The elastic constant C33 and density of 11 crystals of space group P4/mmm that contain nickel follow, all computed in UPET 0.3.1 with PET-OMat-S.

| crystal | C33 (GPa) | density (g/cm³) |
|---|---|---|
| Ni9PdPt2 | 273.20 | 11.7 |
| Fe2Ni9Pt | 262.16 | 10.2 |
| FeCoNiPt | 232.95 | 12.3 |
| Hf2NiRu | 215.28 | 13.0 |
| FeNi5Pt2 | 206.76 | 12.6 |
| Fe2Ni5Pt | 198.64 | 10.6 |
| Zn5NiCu4 | 128.97 | 8.3 |
| Al3NiAg2 | 103.43 | 6.5 |
| MnIn2Ni | 101.69 | 8.6 |
| MgZn2Ni | 90.61 | 6.1 |
| Mn4In5Ni | 89.71 | 8.3 |

The highest elastic constant C33 belongs to Ni9PdPt2 (273.20 GPa), the lowest to Mn4In5Ni (89.71 GPa). Crystals with a higher density tend to have a higher elastic constant C33 as well. Compare Hf2NiRu with Ni9PdPt2: the density of Hf2NiRu is higher at 13.0 g/cm³ (against 11.7 g/cm³), but its elastic constant C33 of 215.28 GPa is lower than the 273.20 GPa of Ni9PdPt2. FeNi5Pt2 and Fe2Ni9Pt likewise go against the tendency. The density of FeNi5Pt2 is higher (12.6 g/cm³ against 10.2 g/cm³), while its elastic constant C33 is lower (206.76 GPa against 262.16 GPa for Fe2Ni9Pt). Averaged over the 5 crystals that contain platinum, the elastic constant C33 is 234.74 GPa. The others average 121.61 GPa.